PBE calculations in the unnamed plane-wave code give the volume per atom and net spin moment per atom of the 15 crystals of four elements listed here. The mean atomic mass is not a calculated result but follows from the formula.

```
crystal,structure,mean atomic mass (u),volume per atom (Å³),net moment per atom (μB)
Fe3Co4Ni2Si3,P-3m1,50.41,11.152,1.117
CeZnAgAs2,P3m1,92.64,22.402,0.200
LiMn4CuS8,F-43m,39.05,16.624,0.715
AlFe6PN2,I-42m,42.10,10.151,0.470
FeNi3PtIr3,P-4m2,125.46,13.016,0.421
HfRuSn2O6,C2/m,61.30,13.232,0.200
Sc3GaCu2O8,R-3m,32.83,11.815,0.143
Ca4VPS8,C2/m,35.62,21.600,0.037
Mn2Pt3Ir3B2,P4mm,129.34,14.251,0.981
Ti3Co3SiGe2,P-6,54.86,13.522,0.061
TiCo6Si3Sn3,P3m1,64.76,13.924,0.045
Sc2V2SiGe,P4mm,48.75,16.932,0.148
V2MnFeO7,C2,29.51,12.434,0.818
Zr2NbMo3N6,P3m1,53.94,11.016,0.046
ZrRuPb2O6,P4/mmm,70.27,13.711,0.207
```

Of all entries, CeZnAgAs2 has the largest volume per atom (22.402 Å³) and AlFe6PN2 the smallest (10.151 Å³). The mean atomic mass does not follow the volume per atom in any clear way here. FeNi3PtIr3 and HfRuSn2O6 have nearly the same volume per atom, 13.016 Å³ and 13.232 Å³, but clearly different mean atomic masses, 125.46 u and 61.30 u. Averaged over the 4 crystals that contain iron, the volume per atom is 11.688 Å³, against 15.366 Å³ for the others.